## Density, band gap and formation energy for crystals that contain strontium

For 15 crystals that contain strontium, the density, band gap and formation energy were calculated with PBEsol in VASP. The values are given below. The mean atomic mass is not a calculated result. It follows from the formula.

| crystal | mean atomic mass (u) | density (g/cm³) | band gap (eV) | formation energy (eV/atom) |
|---|---|---|---|---|
| SrCaZr2O6 (I-42m) | 40.6 | 5.05 | 3.772 | −3.3806 |
| SrCaTi2O6 (R3) | 31.9 | 4.25 | 3.614 | −3.2001 |
| Sr2ZrTiO6 (P4/mbm) | 41.0 | 5.35 | 1.991 | −3.3350 |
| SrCd3O4 (R-3m) | 61.1 | 7.32 | 0.443 | −1.5043 |
| BaSrBiSb5 (P4/mmm) | 130.3 | 7.36 | 0.000 | −0.4599 |
| SrAg4P2 (R-3m) | 83.0 | 7.24 | 0.000 | −0.3009 |
| Sr3Tc2O8 (R-3m) | 45.0 | 5.12 | 0.000 | −2.1378 |
| SrVInO4 (I4mm) | 45.3 | 5.83 | 0.000 | −2.2140 |
| SrNbAl2O6 (R32) | 33.0 | 5.40 | 0.000 | −2.7496 |
| Sr2AuP (Cmcm) | 100.8 | 5.57 | 0.000 | −0.7830 |
| Ba2SrNb3O9 (Cmmm) | 52.3 | 6.53 | 0.000 | −3.0022 |
| SrCaCu3O5 (Imm2) | 39.8 | 5.66 | 0.000 | −1.5411 |
| SrCaZrRuO6 (Pmmm) | 41.6 | 5.42 | 0.000 | −2.5769 |
| Sr4TiNb2PbO12 (P4/mmm) | 49.2 | 5.91 | 0.000 | −2.7337 |
| Sr3CaMg8 (P3m1) | 41.4 | 2.31 | 0.000 | −0.1028 |

The density ranges from 2.31 g/cm³ for Sr3CaMg8 to 7.36 g/cm³ for BaSrBiSb5. The density and the mean atomic mass tend to increase together. Against the tendency, the mean atomic mass of SrCaCu3O5 is lower than that of Sr3Tc2O8 (39.8 u against 45.0 u), although SrCaCu3O5 has the higher density (5.66 g/cm³ against 5.12 g/cm³). Although the atoms of Sr3Tc2O8 are heavier on average than those of SrCaCu3O5, its density is lower. The volume per atom is 14.6 Å³ for Sr3Tc2O8 and 11.7 Å³ for SrCaCu3O5, and since density is mean atomic mass over volume per atom, the larger volume explains the result. Similar density, different mean atomic mass: Sr2AuP has 5.57 g/cm³ and 100.8 u, SrCaCu3O5 has 5.66 g/cm³ and 39.8 u.

These results do not establish that every crystal listed can be made. Some have been described only on paper.